## On the mean nearest-neighbour distance and band gap of sheets that contain bismuth

Here we turn to 9 sheets that contain bismuth. Their mean nearest-neighbour distance and band gap, as listed in the table, come from calculations with PBEsol performed in GPAW.

| crystal | mean nearest-neighbour distance (Å) | band gap (eV) |
|---|---|---|
| MnBiSbS4 | 2.625 | 0.522 |
| TaBiSe4 | 2.617 | 0.000 |
| VBiC2 | 2.016 | 0.729 |
| Bi3Sb3Te2Se3S4 | 2.779 | 0.685 |
| InBi2SbTe6 | 2.981 | 0.344 |
| InBi2SbSe6 | 2.787 | 0.769 |
| InBi2SbS6 | 2.664 | 0.938 |
| Bi4Sb4Te8Se3S | 2.930 | 0.784 |
| HgSnBi4Te8 | 2.995 | 0.228 |

The mean nearest-neighbour distance gives little indication of the band gap here. Between MnBiSbS4 and InBi2SbS6, the mean nearest-neighbour distance hardly differs (2.625 Å compared with 2.664 Å), while the band gap differs markedly (0.522 eV compared with 0.938 eV).